Formation energy, density and lattice parameter a for crystals with the rutile structure

The data cover 8 crystals with the rutile structure. Their formation energy, density and lattice parameter a were computed in VASP at the PBE+D3(BJ) level.

```
crystal  formation energy (eV/atom)  density (g/cm³)  a (Å)
HgF2                        -1.3938            7.638  5.056
TaS2                        -0.9893            6.859  5.977
GeO2                        -1.7178            5.949  4.472
AgF2                        -1.0932            5.406  5.022
CdF2                        -2.1631            5.264  5.159
CrBr2                       -0.8410            4.656  6.309
SnS2                        -0.3478            4.334  6.071
MgF2                        -3.5922            3.126  4.645
```

The formation energy ranges from -3.5922 eV/atom for MgF2 to -0.3478 eV/atom for SnS2. A higher formation energy tends to go with a larger lattice parameter a. The rule does not hold for every pair. Against the trend, the lattice parameter a of AgF2 is smaller than that of CdF2, at 5.022 Å against 5.159 Å. This holds although the formation energy of AgF2 is higher, at -1.0932 eV/atom against -2.1631 eV/atom. Split the table by whether the crystals contain fluorine. The 4 that do have a mean formation energy of -2.0606 eV/atom. The others average -0.9740 eV/atom.